**Crystals of two elements compared by bulk moduli**

Calculations with PBE0+D3(BJ) in the unnamed code give the bulk moduli shown here. The set holds 12 crystals of two elements. One column is different. The mean atomic mass comes from the formula, not from the calculations.

| crystal | bulk modulus (GPa) | mean atomic mass (u) |
|---|---|---|
| Na2S (antifluorite) | 35 | 26 |
| K2Te (antifluorite) | 16 | 69 |
| NiAl (CsCl type) | 191 | 43 |
| K2O (antifluorite) | 36 | 31 |
| RuAl (CsCl type) | 245 | 64 |
| HgF2 (fluorite) | 106 | 80 |
| K2S (antifluorite) | 22 | 37 |
| PtAl2 (fluorite) | 152 | 83 |
| FeAl (CsCl type) | 215 | 41 |
| AlSb (zinc blende) | 62 | 74 |
| CoAl (CsCl type) | 223 | 43 |
| AuAl2 (fluorite) | 129 | 84 |

In this table, bulk modulus and mean atomic mass show no clear relation. Bulk modulus spans from 16 GPa for K2Te to 245 GPa for RuAl. So RuAl has the highest bulk modulus and K2Te the lowest bulk modulus.